## Formation energy, mean nearest-neighbour distance and Debye temperature across a set of crystals of space group Cmm2

For this report, 11 crystals of space group Cmm2 were studied. Their formation energy, mean nearest-neighbour distance and Debye temperature, as calculated with MACE-MPA-0 in MACE, are shown in the table.

| crystal | formation energy (eV/atom) | mean nearest-neighbour distance (Å) | elastic Debye temperature (K) |
|---|---|---|---|
| Ti2GeSnO8 | -2.450 | 1.9460 | 651 |
| Zr2GeSnO8 | -2.572 | 2.0063 | 567 |
| Hf2SiSnO8 | -2.906 | 1.9261 | 548 |
| Hf2GeSnO8 | -2.696 | 1.9937 | 511 |
| FeCo7 | 0.009 | 2.4784 | 438 |
| AlGa3P2N2 | -0.390 | 2.0857 | 405 |
| Al7CoCu4Ir4 | -0.539 | 2.5499 | 372 |
| TiTaMo2 | -0.056 | 2.6935 | 331 |
| SrCaZn5Ni5 | -0.234 | 2.5698 | 329 |
| ZrTi2Pb3O9 | -2.511 | 2.0216 | 292 |
| TaAu3Te2S2 | -0.296 | 2.5037 | 120 |

Looking at the Debye temperature, the two ends of the range are Ti2GeSnO8 with 651 K and TaAu3Te2S2 with 120 K. As a rough trend, the mean nearest-neighbour distance is smaller for crystals whose Debye temperature is higher. Al7CoCu4Ir4 departs from this tendency: its Debye temperature is higher than that of ZrTi2Pb3O9 (372 K against 292 K), yet its mean nearest-neighbour distance is larger (2.5499 Å against 2.0216 Å).